## Crystals of space group R3m: volume per atom, formation energy and density

We calculated the volume per atom, formation energy and density of 11 crystals of space group R3m with LDA, using the unnamed plane-wave code. The values are collected below. The mean atomic mass is not a calculated result. It follows from the formula.

```
crystal,volume per atom (Å³),mean atomic mass (u),formation energy (eV/atom),density (g/cm³)
Al3InP2N2,15.69,35.72,-0.5836,3.780
SiGe2C,15.87,46.34,0.4392,4.850
Nb2Si3Sn2C3,15.00,54.35,0.3715,6.018
Zr3CN,14.42,59.94,-1.2740,6.901
SiSn2C,20.55,69.38,0.5747,5.607
ScGaTeSe2,22.89,80.04,-0.8658,5.806
GaInTeSe2,23.89,94.02,-0.3356,6.535
Co7W3Mo3,12.03,96.30,-0.1152,13.289
GaBiTeSe2,25.05,112.85,-0.2878,7.480
SiPb2C,22.91,113.62,0.8433,8.236
Sc3HfIr8,16.04,154.26,-0.7156,15.973
```

Across the table the density ranges from 3.780 g/cm³ for Al3InP2N2 to 15.973 g/cm³ for Sc3HfIr8. There is a general tendency for the mean atomic mass to be higher in crystals where the density is higher. The tendency does not hold for Nb2Si3Sn2C3 and SiSn2C. With a density of 6.018 g/cm³ against 5.607 g/cm³, Nb2Si3Sn2C3 still has a mean atomic mass of 54.35 u, which is lower than the 69.38 u of SiSn2C. Volume per atom explains why SiSn2C is less dense than Nb2Si3Sn2C3. It is 20.55 Å³ for SiSn2C and 15.00 Å³ for Nb2Si3Sn2C3, a large enough gap to offset the heavier atoms of SiSn2C. The density increases step by step down the group: SiGe2C 4.850 g/cm³, SiSn2C 5.607 g/cm³, SiPb2C 8.236 g/cm³. Some of these crystals exist only on paper, and calculations of this kind cannot tell whether they can be made.